For 8 point defects in crystals that contain oxygen, we calculated the gap between filled and empty levels, maximum atomic spin moment, maximum shift of a host atom and outward shift of the neighbours with r2SCAN in VASP, and the results are collected below.

| crystal | crystal structure | defect | gap between filled and empty levels (eV) | max. spin moment of an atom (μB) | max. shift of a host atom (Å) | mean outward shift of neighbours (Å) |
|---|---|---|---|---|---|---|
| SiO2 | Fddd | Si vacancy, cell of 35 atoms | 0.711 | 0.86 | 0.8 | -0.184 |
| Rb3NbO8 | I-42m | Rb vacancy (12-fold site), cell of 23 atoms | 0.000 | 0.12 | 0.1 | 0.056 |
| Na2MoO4 | spinel | Na vacancy, cell of 27 atoms | 0.000 | 0.11 | 0.1 | 0.089 |
| Fe2Se3O9 | P6_3/m | Fe-on-Se antisite, cell of 28 atoms | 0.831 | 4.11 | 0.1 | 0.096 |
| K2TaNbO6 | Fm-3m | Nb vacancy, cell of 39 atoms | 0.000 | 0.53 | 0.1 | 0.106 |
| Zn2Sn3O8 | P6_3mc | Zn vacancy (4-fold site), cell of 25 atoms | 0.401 | 0.47 | 0.2 | 0.124 |
| La2TaNbO8 | P2 | La vacancy (site 2 of 2), cell of 23 atoms | 1.043 | 0.53 | 0.3 | 0.141 |
| MgZn2O3 | I-4m2 | Mg vacancy, cell of 29 atoms | 0.000 | 0.27 | 0.2 | 0.212 |

There is a general tendency here: where the gap between filled and empty levels is larger, the maximum atomic spin moment is usually larger as well. Comparing the Zn vacancy in Zn2Sn3O8 and the Nb vacancy in K2TaNbO6 shows an exception. The gap between filled and empty levels is larger for the Zn vacancy in Zn2Sn3O8 (0.401 eV) than for the Nb vacancy in K2TaNbO6 (0.000 eV). The maximum atomic spin moment, however, is smaller for the Zn vacancy in Zn2Sn3O8 (0.47 μB) than for the Nb vacancy in K2TaNbO6 (0.53 μB).